Results for point defects in crystals that contain indium: gap between filled and empty levels and maximum atomic spin moment

Calculations with HSE06 in the unnamed code give the gap between filled and empty levels and maximum atomic spin moment of 8 point defects in crystals that contain indium, collected in the table.

| crystal | crystal structure | defect | gap between filled and empty levels (eV) | max. spin moment of an atom (μB) |
|---|---|---|---|---|
| InN | wurtzite | 6.25% Mn | 0.489 | 3.59 |
| InCuSe2 | I-42d | 25% Ni | 0.584 | 0.95 |
| In2O3 | R-3c | 6.25% Au | 1.612 | 0.94 |
| InAs | zinc blende | 6.25% Nb | 0.361 | 1.36 |
| In4CuAg3Te8 | P-4 | Zr-doped, cell of 32 atoms | 0.461 | 0.64 |
| NbInO4 | P2/c | Zn-doped, cell of 24 atoms | 0.312 | 0.40 |
| InP | wurtzite | Ta-doped, cell of 36 atoms | 0.550 | 1.02 |
| In2Ge2O7 | C2/m | Bi-doped, cell of 33 atoms | 1.157 | 0.26 |

In2O3 with 6.25% Au has the largest gap between filled and empty levels in the table at 1.612 eV, while Zn-doped NbInO4 has the smallest at 0.312 eV. Across these crystals, the maximum atomic spin moment does not follow the gap between filled and empty levels in any evident way. The mean gap between filled and empty levels is 1.027 eV among the 3 crystals that contain oxygen and 0.489 eV among the others.